A table of density and volume per atom for crystals of space group Cmme

For 13 crystals of space group Cmme, the table gives the density and volume per atom that PBE calculations in VASP yield. Do not count the mean atomic mass among the results. You can work it out from the formula.

| crystal | density (g/cm³) | volume per atom (Å³) | mean atomic mass (u) |
|---|---|---|---|
| TiW | 11.7 | 16.50 | 115.85 |
| TiTa | 10.7 | 17.81 | 114.41 |
| Cu3Mo2 | 9.3 | 13.67 | 76.51 |
| Sn | 7.2 | 27.21 | 118.71 |
| Se | 5.8 | 22.51 | 78.97 |
| RbHg | 4.2 | 57.04 | 143.03 |
| AlC2 | 2.5 | 11.52 | 17.00 |
| BF | 2.4 | 10.33 | 14.90 |
| B | 2.3 | 7.89 | 10.81 |
| MgBe2F4 | 2.2 | 12.58 | 16.90 |
| BeS | 1.3 | 27.25 | 20.54 |
| MgH2 | 0.7 | 20.65 | 8.77 |
| BeH2 | 0.6 | 10.51 | 3.68 |

For RbHg the volume per atom is 57.04 Å³. No crystal in the table goes above that. For B it is 7.89 Å³, and none goes below. The mean atomic mass and the volume per atom tend to rise together in this table. A crystal with a higher mean atomic mass will most often have a larger volume per atom. A few may break the pattern. The trend does not hold for every pair. Compare TiW with BeS. The mean atomic mass of TiW is 115.85 u, that of BeS is 20.54 u. But the volume per atom of TiW is smaller, at 16.50 Å³ against 27.25 Å³.